# Bulk modulus, longitudinal speed of sound and Young's modulus of crystals that contain oxygen: calculated values

The bulk modulus, longitudinal speed of sound and Young's modulus of 21 crystals that contain oxygen have been calculated with LDA, using SIESTA 5.4.2. The results are collected in the following table.

```json
[
  {"crystal": "ReW2O9 (Cmmm)", "bulk modulus (GPa)": 267.6, "longitudinal speed of sound (km/s)": 7.88, "Young's modulus (GPa)": 348},
  {"crystal": "GeSnO4 (Cmmm)", "bulk modulus (GPa)": 212.2, "longitudinal speed of sound (km/s)": 6.88, "Young's modulus (GPa)": 199},
  {"crystal": "Ba2ZrTaO6 (Fm-3m)", "bulk modulus (GPa)": 191.6, "longitudinal speed of sound (km/s)": 6.51, "Young's modulus (GPa)": 262},
  {"crystal": "NaBiO3 (R3c)", "bulk modulus (GPa)": 102.7, "longitudinal speed of sound (km/s)": 4.97, "Young's modulus (GPa)": 137},
  {"crystal": "Mg3ZnO4 (Cmmm)", "bulk modulus (GPa)": 172.1, "longitudinal speed of sound (km/s)": 8.54, "Young's modulus (GPa)": 294},
  {"crystal": "MgBe3O4 (Pm)", "bulk modulus (GPa)": 192.3, "longitudinal speed of sound (km/s)": 10.13, "Young's modulus (GPa)": 233},
  {"crystal": "In2O3 (R-3c)", "bulk modulus (GPa)": 174.8, "longitudinal speed of sound (km/s)": 5.97, "Young's modulus (GPa)": 172},
  {"crystal": "ZnCdO2 (P4/mmm)", "bulk modulus (GPa)": 182.9, "longitudinal speed of sound (km/s)": 5.92, "Young's modulus (GPa)": 182},
  {"crystal": "SnSO (Imma)", "bulk modulus (GPa)": 61.4, "longitudinal speed of sound (km/s)": 4.67, "Young's modulus (GPa)": 92},
  {"crystal": "ZnCdRh4O8 (F-43m)", "bulk modulus (GPa)": 215.8, "longitudinal speed of sound (km/s)": 6.06, "Young's modulus (GPa)": 132},
  {"crystal": "BaSnSO6 (F-43m)", "bulk modulus (GPa)": 152.2, "longitudinal speed of sound (km/s)": 6.97, "Young's modulus (GPa)": 241},
  {"crystal": "BSbO4 (I4_1/amd)", "bulk modulus (GPa)": 224.4, "longitudinal speed of sound (km/s)": 7.97, "Young's modulus (GPa)": 295},
  {"crystal": "ScNbO4 (Cmmm)", "bulk modulus (GPa)": 219.6, "longitudinal speed of sound (km/s)": 8.41, "Young's modulus (GPa)": 246},
  {"crystal": "SrCaTi2O6 (Fm-3m)", "bulk modulus (GPa)": 205.1, "longitudinal speed of sound (km/s)": 8.93, "Young's modulus (GPa)": 315},
  {"crystal": "SrZrO3 (cubic perovskite)", "bulk modulus (GPa)": 176.9, "longitudinal speed of sound (km/s)": 7.58, "Young's modulus (GPa)": 257},
  {"crystal": "Ba2BiAsO6 (Fm-3m)", "bulk modulus (GPa)": 145.0, "longitudinal speed of sound (km/s)": 5.62, "Young's modulus (GPa)": 186},
  {"crystal": "CO2 (I-42d)", "bulk modulus (GPa)": 161.1, "longitudinal speed of sound (km/s)": 10.08, "Young's modulus (GPa)": 309},
  {"crystal": "BaSrW2O8 (I-4)", "bulk modulus (GPa)": 78.3, "longitudinal speed of sound (km/s)": 4.21, "Young's modulus (GPa)": 81},
  {"crystal": "BaMg3O4 (Pm-3m)", "bulk modulus (GPa)": 116.8, "longitudinal speed of sound (km/s)": 6.98, "Young's modulus (GPa)": 171},
  {"crystal": "Ba2GaSbO6 (P4/mmm)", "bulk modulus (GPa)": 157.6, "longitudinal speed of sound (km/s)": 6.49, "Young's modulus (GPa)": 266},
  {"crystal": "Zn3CdO4 (Pm-3m)", "bulk modulus (GPa)": 195.4, "longitudinal speed of sound (km/s)": 6.29, "Young's modulus (GPa)": 202}
]
```

The longitudinal speed of sound ranges from 4.21 km/s for BaSrW2O8 to 10.13 km/s for MgBe3O4. A tendency is seen for the longitudinal speed of sound to rise with the Young's modulus: a higher Young's modulus mostly goes with a higher longitudinal speed of sound. Against the trend, a higher Young's modulus is found for ReW2O9 than for MgBe3O4 (348 GPa and 233 GPa), whereas the longitudinal speed of sound of ReW2O9 is lower: 7.88 km/s, compared with 10.13 km/s. Among the crystals, 3 contain magnesium. Their mean longitudinal speed of sound is 8.55 km/s, against 6.75 km/s for the remainder.